Below are 7 films with (100) faces that contain silicon, each with its density of states near the Fermi level and work function as calculated with PBEsol in VASP. The geometries come from an earlier relaxation with PBE, not from the method used for the values.

```
crystal          crystal structure                     film  DOS within 0.2 eV of the Fermi level (states/eV per atom)  work function (eV)
TiNbSi2(100)                  Immm                    5.4 Å                                                        0.9                4.16
Co3NiSi4(100)                 P2_1                    8.9 Å                                                        0.8                4.86
PdPtSi2(100)                Pmn2_1                    3.6 Å                                                        0.7                4.94
ZrHf2TiSi4(100)                  –  11 Å, Ti at the surface                                                        0.6                4.04
Ta4Nb2SiC5(100)                  –  10 Å, Nb at the surface                                                        0.4                3.78
Ni2SiGe(100)                Pmn2_1                   10.2 Å                                                        0.4                4.76
Si2Ge2SnC(100)                Imm2                    5.8 Å                                                        0.3                4.79
```

The density of states near the Fermi level ranges from 0.3 states/eV per atom for Si2Ge2SnC(100) up to 0.9 states/eV per atom for TiNbSi2(100). The density of states near the Fermi level and the work function vary here without any clear connection.